## Calculated Young's modulus and bulk modulus of crystals that contain oxygen

The table lists the Young's modulus and bulk modulus of 9 crystals that contain oxygen, as calculated with MACE-MPA-0+D3(BJ) in MACE.

<table>
<tr><th>crystal</th><th>Young's modulus (GPa)</th><th>bulk modulus (GPa)</th></tr>
<tr><td>MgZnO2 (Cm)</td><td>114.61</td><td>133.16</td></tr>
<tr><td>MgZn3Hg2O6 (C2)</td><td>70.32</td><td>109.13</td></tr>
<tr><td>HfGeO4 (Pc)</td><td>221.62</td><td>191.40</td></tr>
<tr><td>Zr3Hf3Si2O16 (F222)</td><td>237.74</td><td>242.11</td></tr>
<tr><td>LuYSi2O7 (C2)</td><td>166.18</td><td>144.18</td></tr>
<tr><td>GeSb2O5 (Cmc2_1)</td><td>72.28</td><td>58.68</td></tr>
<tr><td>LaGaIn2O6 (R3)</td><td>143.70</td><td>136.24</td></tr>
<tr><td>AlInAg2O4 (P-6m2)</td><td>127.47</td><td>135.17</td></tr>
<tr><td>MgAl2Ga2CdO8 (Imm2)</td><td>181.27</td><td>171.99</td></tr>
</table>

Where the Young's modulus is higher, the bulk modulus is, as a rule, higher too. An exception is formed by GeSb2O5 and MgZn3Hg2O6: the Young's modulus of GeSb2O5 (72.28 GPa) is higher than that of MgZn3Hg2O6 (70.32 GPa), yet its bulk modulus (58.68 GPa) is lower than that of MgZn3Hg2O6 (109.13 GPa).